**Crystals that contain aluminium: Grüneisen parameter and electronic permittivity**

Here are 10 crystals that contain aluminium with their Grüneisen parameter and electronic permittivity. These values come from PBEsol calculations run in VASP 6.6.1.

| crystal | structure | Grüneisen parameter at 300 K | electronic relative permittivity |
|---|---|---|---|
| ScAlO3 | R3c | 1.014 | 4.24 |
| BaSrNbAlO6 | F-43m | 1.648 | 4.79 |
| GaAl3N4 | Pm | 0.794 | 4.84 |
| Al2GaN3 | I-4m2 | 0.798 | 4.99 |
| GaAlN2 | P-4m2 | 0.796 | 5.19 |
| ScAl3N4 | Cm | 0.705 | 5.26 |
| ScAlN2 | P3m1 | 0.688 | 5.94 |
| Al2Cu3RhO6 | C2/m | 0.995 | 7.14 |
| Al3As2P | I-4m2 | 0.505 | 9.12 |
| AlGa3P4 | P3m1 | 0.602 | 9.91 |

In this set, BaSrNbAlO6 has the largest Grüneisen parameter, 1.648, and Al3As2P the smallest, 0.505. On the whole, Grüneisen parameter and electronic permittivity move in opposite directions here. Where the Grüneisen parameter is larger, the electronic permittivity is usually lower. Compare Al2Cu3RhO6 with GaAl3N4. Although Al2Cu3RhO6 has the larger Grüneisen parameter, 0.995 against 0.794, its electronic permittivity of 7.14 is higher than that of GaAl3N4, 4.84. Although ScAlO3 and Al2Cu3RhO6 nearly match in Grüneisen parameter (1.014, 0.995), their electronic permittivity values of 4.24 and 7.14 are clearly apart.